## Computed minimum optical phonon frequency, minimum direct gap, maximum zone-centre phonon frequency without LO shift and mean nearest-neighbour distance of crystals that contain tin

The table below lists 6 crystals that contain tin together with their minimum optical phonon frequency, minimum direct gap, maximum zone-centre phonon frequency without LO shift and mean nearest-neighbour distance, all of which were calculated with PW91 in VASP 6.6.1.

| crystal | structure | min. optical phonon at Γ (cm⁻¹) | minimum direct gap (eV) | max. phonon at Γ, no LO shift (cm⁻¹) | mean nearest-neighbour distance (Å) |
|---|---|---|---|---|---|
| Si7Ge8Sn | P-4m2 | 44 | 0.347 | 391.59 | 2.452 |
| SrSn2PbO6 | Fm-3m | -185 | 1.083 | 786.52 | 2.227 |
| SrCaSn2O6 | Fm-3m | -219 | 1.200 | 813.70 | 2.213 |
| SnO2 | rutile | 109 | 0.665 | 723.45 | 2.090 |
| SnSiO4 | Cmmm | 143 | 1.834 | 804.60 | 1.853 |
| SnPbB2O6 | R-3 | 83 | 3.687 | 1186.81 | 1.576 |

Crystals with a larger minimum direct gap tend to have a higher maximum zone-centre phonon frequency without LO shift as well, although this is a tendency rather than a strict rule. SnSiO4 and SrCaSn2O6 run against this tendency. SnSiO4 has the larger minimum direct gap (1.834 eV against 1.200 eV), while its maximum zone-centre phonon frequency without LO shift of 804.60 cm⁻¹ is lower than the 813.70 cm⁻¹ of SrCaSn2O6. The two ends of the table in minimum direct gap are SnPbB2O6, with 3.687 eV, and Si7Ge8Sn, with 0.347 eV, the former having the largest minimum direct gap and the latter the smallest minimum direct gap.

Negative entries in this table of phonon frequencies stand for imaginary frequencies, and their presence shows that the structure is not stable in this form.